Elastic constant C44, mean nearest-neighbour distance and Debye temperature of crystals that contain germanium from calculation

Here you find 9 crystals that contain germanium with their elastic constant C44, mean nearest-neighbour distance and Debye temperature, each calculated with SevenNet-0 in SevenNet.

```
crystal	structure	C44 (GPa)	mean nearest-neighbour distance (Å)	elastic Debye temperature (K)
BaGeO3	cubic perovskite	123.3	2.16	524.3
CsLaGe2O6	P4/mmm	107.5	2.12	512.2
YTaSiGeO8	I-4m2	49.7	1.79	501.0
SiGeSn2O8	I-4	25.5	1.80	407.3
Ca3GeS	Pm-3m	16.1	2.85	333.7
WGe2	I4/mmm	34.6	2.69	264.2
Hf2NiPtGe2	R3m	29.5	2.54	208.1
ThGeTe	I4/mmm	30.7	3.10	198.4
Ba3Cu3SiGe2	R32	16.8	2.80	196.0
```

The mean nearest-neighbour distance ranges from 1.79 Å for YTaSiGeO8 up to 3.10 Å for ThGeTe. In general, a larger mean nearest-neighbour distance goes with a lower Debye temperature in this table.

BaGeO3 and YTaSiGeO8 go against the tendency. The mean nearest-neighbour distance of BaGeO3 is larger (2.16 Å, compared with 1.79 Å), and still its Debye temperature is higher: 524.3 K compared with 501.0 K. Ca3GeS (2.85 Å) and Ba3Cu3SiGe2 (2.80 Å) hardly differ in mean nearest-neighbour distance. Their Debye temperature values, 333.7 K and 196.0 K, differ clearly.